## Computed band gap, electron affinity and ionisation energy in films with (001) faces

In this table you will find 12 films with (001) faces. I computed their band gap, electron affinity and ionisation energy with r2SCAN+rVV10, running VASP. Before these calculations, the structures had been relaxed with another method, namely r2SCAN.

| crystal | crystal structure | film | band gap (eV) | electron affinity (eV) | ionisation energy (eV) |
|---|---|---|---|---|---|
| SiO2(001) | rutile | 6.7 Å | 3.18 | 4.0 | 7.18 |
| Sc2AlN3(001) | I4/mmm | 13.1 Å | 0.50 | 2.7 | 3.20 |
| Si(001) | diamond | 8.2 Å, H-capped | 1.69 | 3.6 | 5.31 |
| MgHf2O5(001) | Cmcm | 5.2 Å | 3.78 | 1.9 | 5.70 |
| CaMoO4(001) | I4_1/a | 11.3 Å | 3.72 | 4.0 | 7.73 |
| MgSiO3(001) | C2/c | 4.9 Å | 4.02 | 2.0 | 6.02 |
| AgCl(001) | rock salt | 16.3 Å | 1.46 | 4.2 | 5.69 |
| RuTe2(001) | Pa-3 | 12.8 Å | 0.53 | 4.5 | 5.07 |
| ScNbO4(001) | P2/c | 10.1 Å | 3.46 | 3.6 | 7.03 |
| CsReO4(001) | I4_1/amd | 14.7 Å | 4.50 | 3.2 | 7.69 |
| KHgS(001) | C2/m | 21.3 Å | 1.28 | 1.9 | 3.22 |
| SnO2(001) | Fd-3m | 8.9 Å | 1.58 | 5.0 | 6.54 |

The band gap ranges from 0.50 eV for Sc2AlN3(001) up to 4.50 eV for CsReO4(001). Where the band gap is larger, the ionisation energy is mostly higher as well. I would point to MgHf2O5(001) and SiO2(001) as a case that goes against this. Although MgHf2O5(001) has the larger band gap (3.78 eV, compared with 3.18 eV), its ionisation energy (5.70 eV) is lower than that of SiO2(001) (7.18 eV). Here is another case that does not fit. Compared with CaMoO4(001), MgSiO3(001) has the larger band gap, 4.02 eV against 3.72 eV, and still its ionisation energy is lower: 6.02 eV as opposed to 7.73 eV. The mean band gap is 3.46 eV for the 7 crystals that contain oxygen and 1.09 eV for all others. The band gap hardly separates MgHf2O5(001) from CaMoO4(001), at 3.78 eV and 3.72 eV, while the ionisation energy does, at 5.70 eV and 7.73 eV.